The table below lists the mean nearest-neighbour distance and density of states near the Fermi level of 11 crystals of space group Pmn2_1, all calculated with PBE in the unnamed plane-wave code.

| crystal | mean nearest-neighbour distance (Å) | DOS within 0.2 eV of the Fermi level (states/eV per atom) |
|---|---|---|
| WBiAs | 2.620 | 0.55 |
| GaCoCuAs | 2.359 | 0.40 |
| InCoCuSb | 2.550 | 0.63 |
| ZrHfCN | 2.296 | 0.35 |
| CoAgSi2 | 2.348 | 0.40 |
| NiPtGe2 | 2.449 | 0.33 |
| CoNiGe2 | 2.341 | 0.40 |
| ZrHfN | 2.250 | 0.45 |
| NiRuSiSn | 2.415 | 0.44 |
| CoAgSn2 | 2.652 | 0.58 |
| MgCuO2 | 1.965 | 0.67 |

Of all the crystals in the table, CoAgSn2 has the largest mean nearest-neighbour distance, 2.652 Å, and MgCuO2 the smallest, 1.965 Å. If we sort the crystals by density of states near the Fermi level, their mean nearest-neighbour distance follows no clear pattern.